### Crystals of space group Pnma, calculated minimum optical phonon frequency, mean nearest-neighbour distance and minimum direct gap

For 10 crystals of space group Pnma, the minimum optical phonon frequency, mean nearest-neighbour distance and minimum direct gap were calculated with HSE06 in the unnamed code and are given in the table.

| crystal | min. optical phonon at Γ (cm⁻¹) | mean nearest-neighbour distance (Å) | minimum direct gap (eV) |
|---|---|---|---|
| CsBaBr3 | 16.2 | 3.31 | 5.5 |
| CsSrBr3 | 16.3 | 3.16 | 5.5 |
| LaLuS3 | 32.6 | 2.69 | 3.5 |
| SnS | 38.1 | 2.62 | 1.7 |
| CsSnBr3 | −48.3 | 3.05 | 3.4 |
| Sc2Se3 | 59.9 | 2.75 | 0.9 |
| LaLuSe3 | 22.7 | 2.81 | 2.9 |
| CsPbBr3 | 17.0 | 3.13 | 3.9 |
| LaLuO3 | 74.5 | 2.24 | 6.4 |
| CsGeBr3 | −84.7 | 2.90 | 3.6 |

Of all entries, CsBaBr3 has the largest mean nearest-neighbour distance, at 3.31 Å, and LaLuO3 the smallest, at 2.24 Å. On the whole, as mean nearest-neighbour distance rises, minimum optical phonon frequency falls, with some departures.

CsSrBr3 and CsGeBr3 do not fit. The mean nearest-neighbour distance is larger for CsSrBr3 (3.16 Å against 2.90 Å), while the minimum optical phonon frequency of CsSrBr3 is higher (16.3 cm⁻¹ against −84.7 cm⁻¹). The series LaLuO3 2.24 Å, LaLuS3 2.69 Å, LaLuSe3 2.81 Å changes one element down a group, and each step gives a rise in mean nearest-neighbour distance. The table reports imaginary phonon frequencies as negative values. If one occurs, the structure is not stable in the form considered.